The table below lists the density and lattice parameter a of 8 crystals of space group P-3m1 that contain oxygen, calculated with PBE+D3(BJ) in the unnamed code.

| crystal | density (g/cm³) | a (Å) |
|---|---|---|
| ZnH2O2 | 4.0 | 3.219 |
| CdH2O2 | 4.9 | 3.547 |
| NiO2 | 5.0 | 2.814 |
| Ti3Te2O4 | 5.6 | 3.096 |
| In2CdGeO4 | 6.5 | 3.113 |
| HfIn2CdO4 | 6.9 | 3.280 |
| WMoO4 | 8.3 | 2.818 |
| Bi3Te2O | 9.0 | 4.078 |

For these crystals, knowing the lattice parameter a gives little indication of the density.